### Calculated values of longitudinal speed of sound and estimated Vickers hardness for crystals that contain boron

Calculations with PET-OMat-S in UPET yield the longitudinal speed of sound and estimated Vickers hardness for 8 crystals that contain boron. These values make up the table.

| crystal | structure | longitudinal speed of sound (km/s) | estimated Vickers hardness (GPa) |
|---|---|---|---|
| B4PN3 | Pm | 13.42 | 36.3 |
| GaB2PN2 | I-4m2 | 9.61 | 22.9 |
| Ga2BAsP2 | I-4m2 | 6.11 | 8.2 |
| Al3GaB2As5P | Cm | 6.03 | 7.6 |
| Ga2BSbAs2 | P3m1 | 4.91 | 6.8 |
| InBP2 | R3m | 5.72 | 6.7 |
| Ga2InBSb4 | Pmm2 | 3.93 | 4.1 |
| InBSb2 | P-4m2 | 3.84 | 3.4 |

The longitudinal speed of sound ranges from 3.84 km/s for InBSb2 to 13.42 km/s for B4PN3. Crystals with a higher estimated Vickers hardness tend to have a higher longitudinal speed of sound as well. One exception is Ga2BSbAs2. Its estimated Vickers hardness of 6.8 GPa exceeds the 6.7 GPa of InBP2, but its longitudinal speed of sound (4.91 km/s) is lower than that of InBP2 (5.72 km/s). Averaged over the 5 crystals that contain phosphorus, the longitudinal speed of sound is 8.18 km/s. For the remaining crystals the mean is 4.23 km/s.